# Screening of crystals of four elements: minimum optical phonon frequency, elastic constant C13 and volume per atom

The table below lists the minimum optical phonon frequency, elastic constant C13 and volume per atom of 10 crystals of four elements, calculated with SevenNet-0+D3(BJ) in SevenNet 0.13.0.

| crystal | structure | min. optical phonon at Γ (cm⁻¹) | C13 (GPa) | volume per atom (Å³) |
|---|---|---|---|---|
| Y2AlGaO6 | R3 | 109 | 81.22 | 10.77 |
| Lu2AsPO8 | I-4m2 | 94 | 101.15 | 12.01 |
| Ga2InBiO6 | P-3m1 | 62 | 135.48 | 12.62 |
| Ba2AgSbO6 | I4/m | 91 | 71.60 | 14.87 |
| RbKMnF4 | I4mm | 77 | 23.40 | 17.55 |
| Zr2TiVS8 | P-3m1 | 22 | 13.86 | 19.39 |
| LuTlAsCl | R3m | 46 | 24.94 | 27.41 |
| InSbTe2S | R3m | 34 | 32.31 | 27.82 |
| K2CaH2Br2 | P4/mmm | 36 | -0.12 | 27.85 |
| K2CaH2I2 | P4/mmm | 31 | 1.58 | 31.44 |

The data suggest an inverse tendency: where the volume per atom is larger, the elastic constant C13 is usually lower. Ga2InBiO6 and Y2AlGaO6 go against this tendency. Ga2InBiO6 has the larger volume per atom of the two (12.62 Å³ against 10.77 Å³). Yet its elastic constant C13 is higher: 135.48 GPa against 81.22 GPa. The mean elastic constant C13 is 97.36 GPa for the 4 entries that contain oxygen and 16.00 GPa for all other entries. Among the crystals in the table, Ga2InBiO6 has the highest elastic constant C13, at 135.48 GPa, and K2CaH2Br2 has the lowest elastic constant C13, at -0.12 GPa.